Change in volume per atom and distance to the site's neighbours of point defects in crystals that contain nitrogen

I calculated change in volume per atom and distance to the site's neighbours for 11 point defects in crystals that contain nitrogen with PBEsol, using the unnamed plane-wave code. The results are collected in the table below.

| crystal | crystal structure | defect | change in volume (%) | mean distance to neighbours (Å) |
|---|---|---|---|---|
| AlGa6InN8 | Pm | 6.25% C | 0.89 | 1.96 |
| Li2MnN2 | P-3m1 | O-doped, cell of 45 atoms | -0.35 | 2.00 |
| Ag3SeNO3 | R3c | Bi-doped, cell of 32 atoms | 1.10 | 2.07 |
| V2N3 | P-3m1 | Ni-doped, cell of 35 atoms | 0.07 | 2.10 |
| ZrMoN2 | P-6m2 | 8.33% W | 0.00 | 2.10 |
| Li4HN | I4_1/a | C-doped, cell of 60 atoms | 1.26 | 2.13 |
| CrW4N5 | Amm2 | 10% O | 1.38 | 2.17 |
| Zn3N2 | Ia-3 | O-doped, cell of 40 atoms | 0.94 | 2.21 |
| Sc3Ga2InN6 | Cm | Zn-doped, cell of 24 atoms | 0.49 | 2.22 |
| YN | rock salt | 3.7% Sr | 0.84 | 2.55 |
| Th2SbN2 | I4/mmm | In-doped, −2% biaxial strain in the (001) plane, cell of 25 atoms | -0.90 | 3.77 |

Of all the crystals, CrW4N5 with 10% O has the largest change in volume per atom, at 1.38 %, and In-doped Th2SbN2 has the smallest, at -0.90 %. In this table, knowing the change in volume per atom of a crystal tells me little about its distance to the site's neighbours.